### Calculated change in volume per atom and distance to the site's neighbours of point defects in crystals that contain sulfur

For 6 point defects in crystals that contain sulfur, the change in volume per atom and distance to the site's neighbours were calculated with rev-vdW-DF2 using VASP, and the results are collected below.

| crystal | crystal structure | defect | change in volume (%) | mean distance to neighbours (Å) |
|---|---|---|---|---|
| Zr2Se3S | P3m1 | As-doped, cell of 24 atoms | −1.349 | 2.6795 |
| BPS4 | I222 | 16.7% Ge, +2.4% biaxial strain in the (001) plane | 0.207 | 2.2275 |
| Ge4Te3S | Pm | 6.25% In, +4.5% biaxial strain in the (010) plane | 0.058 | 2.7198 |
| Mo4Te5S3 | Cm | Se-doped, cell of 24 atoms | 0.798 | 2.5726 |
| TiPtS4 | P-3m1 | In-doped, cell of 24 atoms | −0.138 | 2.5949 |
| Mo4Se7S | R3m | As-doped, cell of 24 atoms | −1.740 | 2.5387 |

Compared across the table, change in volume per atom and distance to the site's neighbours follow no evident pattern. The largest change in volume per atom in the table belongs to Se-doped Mo4Te5S3 (0.798 %), the smallest change in volume per atom to As-doped Mo4Se7S (−1.740 %).